We calculated the electron affinity, ionisation energy and minimum direct gap of 7 single layers with HSE06, using the unnamed plane-wave code. The values are collected below. Structures come from an earlier relaxation with r2SCAN.

\begin{tabular}{lrrr}
\hline
crystal & electron affinity (eV) & ionisation energy (eV) & minimum direct gap (eV) \\
\hline
Bi2Te3 & 4.393 & 5.8 & 1.713 \\
Zr2SeS3 & 5.088 & 6.7 & 1.729 \\
ZrTe2I2 & 4.096 & 5.8 & 1.778 \\
YTe2I2 & 4.407 & 6.1 & 1.828 \\
Hf2SeS3 & 4.902 & 6.7 & 1.841 \\
HfTe2I2 & 3.916 & 5.8 & 1.877 \\
ThTe2I2 & 3.753 & 6.0 & 2.254 \\
\hline
\end{tabular}

Across the table the electron affinity ranges from 3.753 eV for ThTe2I2 to 5.088 eV for Zr2SeS3. Sorting by ionisation energy roughly sorts by electron affinity too: a higher ionisation energy mostly goes with a larger electron affinity. ThTe2I2 goes against this tendency. Its ionisation energy is higher than that of Bi2Te3 (6.0 eV against 5.8 eV), yet its electron affinity is smaller (3.753 eV against 4.393 eV). Among the 4 crystals that contain iodine, the electron affinity averages 4.043 eV. The other crystals average 4.794 eV.